## Table of distance to the site's neighbours and substitution energy for bromine-doped crystals

This table gives distance to the site's neighbours and substitution energy for 10 bromine-doped crystals. None of these values are measured. They come from SevenNet-0+D3(BJ) calculations carried out in SevenNet.

| crystal | crystal structure | defect | mean distance to neighbours (Å) | substitution energy (eV) |
|---|---|---|---|---|
| GaInSe2 | R3m | Br-doped, +2% biaxial strain in the (0001) plane, cell of 28 atoms | 2.705 | -0.30 |
| Zn3CdSe4 | Pmm2 | Br-doped, +1.2% biaxial strain in the (100) plane, cell of 32 atoms | 2.708 | -0.23 |
| HfSeS | P3m1 | Br-doped, cell of 27 atoms | 2.736 | -0.57 |
| Hf4TeSe6S | Pm | Br-doped, cell of 24 atoms | 2.739 | -0.32 |
| Ga2In2SeS3 | P3m1 | Br-doped, cell of 32 atoms | 2.775 | -0.15 |
| SnS2 | CdI2 type | Br-doped, cell of 27 atoms | 2.827 | -0.65 |
| GaIn3TeSe3 | P3m1 | Br-doped, cell of 32 atoms | 2.842 | -0.40 |
| BiTe | P-3m1 | Br-doped, cell of 36 atoms | 3.130 | -0.74 |
| Bi2Sb2Te3Se3 | – | Br-doped, sheet, cell of 20 atoms | 3.225 | -0.93 |
| BaCd2TeC | P3m1 | Br-doped, cell of 30 atoms | 3.334 | -0.89 |

Looking at the substitution energy column, the largest value is -0.15 eV for Br-doped Ga2In2SeS3 and the smallest is -0.93 eV for Br-doped Bi2Sb2Te3Se3. The distance to the site's neighbours and the substitution energy tend to move in opposite directions here: a larger distance to the site's neighbours usually comes with a lower substitution energy.

Br-doped Ga2In2SeS3 and Br-doped GaInSe2 go against this trend. Br-doped Ga2In2SeS3 has the larger distance to the site's neighbours of the two (2.775 Å against 2.705 Å), yet its substitution energy (-0.15 eV) is higher than that of Br-doped GaInSe2 (-0.30 eV). The 7 crystals that contain selenium have a mean substitution energy of -0.41 eV, compared with -0.76 eV for the others. Each defect is neutral, and its energy is taken relative to the pure elements with which atoms are exchanged.